Table: volume per atom and density of crystals of space group P6_222

For 19 crystals of space group P6_222, the table lists volume per atom and density. These are calculated values, obtained with PBE in the unnamed code. The mean atomic masses come straight from the chemical formulae rather than from the calculations. PBE usually gives volumes slightly larger than measured ones, and so densities that are slightly too low.

\begin{tabular}{lrrr}
\hline
crystal & volume per atom (Å³) & density (g/cm³) & mean atomic mass (u) \\
\hline
NbSi2 & 14.74 & 5.60 & 49.69 \\
VSi2 & 12.77 & 4.64 & 35.70 \\
CdSe & 26.41 & 6.02 & 95.69 \\
Al & 20.78 & 2.16 & 26.98 \\
InP & 23.69 & 5.11 & 72.90 \\
Zn & 15.90 & 6.83 & 65.38 \\
LiF & 9.33 & 2.31 & 12.97 \\
GaN & 10.74 & 6.47 & 41.87 \\
Te & 45.75 & 4.63 & 127.60 \\
B2Br & 16.46 & 3.41 & 33.84 \\
TaSi2 & 14.66 & 8.95 & 79.04 \\
B & 6.67 & 2.69 & 10.81 \\
MgO & 10.86 & 3.08 & 20.15 \\
SiO2 & 14.01 & 2.37 & 20.03 \\
WSi2 & 13.62 & 9.76 & 80.00 \\
MoSi2 & 13.54 & 6.22 & 50.71 \\
GaP & 18.84 & 4.44 & 50.35 \\
MgGeC2 & 17.47 & 2.88 & 30.24 \\
Na & 45.18 & 0.84 & 22.99 \\
\hline
\end{tabular}

The density ranges from 0.84 g/cm³ for Na up to 9.76 g/cm³ for WSi2. There is a general tendency for the density to be higher where the mean atomic mass is higher. Te goes against this: its mean atomic mass is higher than that of GaN (127.60 u against 41.87 u), yet its density is lower (4.63 g/cm³ against 6.47 g/cm³). Although the atoms of Te are heavier than those of GaN, it is still less dense, because its volume per atom is larger: 45.75 Å³ compared with 10.74 Å³. Na is another exception: its mean atomic mass is higher than that of B (22.99 u against 10.81 u), yet its density is lower (0.84 g/cm³ against 2.69 g/cm³). Na has heavier atoms than B and yet is less dense. That is entirely down to the space they occupy, a volume per atom of 45.18 Å³ against 6.67 Å³.